The table lists change in volume per atom and distance to the site's neighbours for 6 point defects in crystals that contain antimony. All values were calculated with optB88-vdW in SIESTA.

| crystal | crystal structure | defect | change in volume (%) | mean distance to neighbours (Å) |
|---|---|---|---|---|
| Bi5SbTe5Se4 | P3m1 | 25% I | 4.142 | 3.2642 |
| AlInSbP | Cm | Fe-doped, cell of 24 atoms | -1.401 | 2.4305 |
| In4Sb3As | P-43m | Si-doped, cell of 32 atoms | -0.455 | 2.6515 |
| GaIn3Sb4 | Cm | 25% S | -3.652 | 2.6704 |
| TlSbO2 | P4mm | 12.5% Zn, −2.25% biaxial strain in the (001) plane | -1.953 | 2.0663 |
| AlGa4In2Sb7 | R3m | 4.76% Se | 0.005 | 2.7435 |

The change in volume per atom and the distance to the site's neighbours tend to rise together. Crystals with a larger change in volume per atom mostly have a larger distance to the site's neighbours. Fe-doped AlInSbP and GaIn3Sb4 with 25% S form an exception. Fe-doped AlInSbP has a larger change in volume per atom (-1.401 % against -3.652 %). Its distance to the site's neighbours is smaller all the same (2.4305 Å against 2.6704 Å).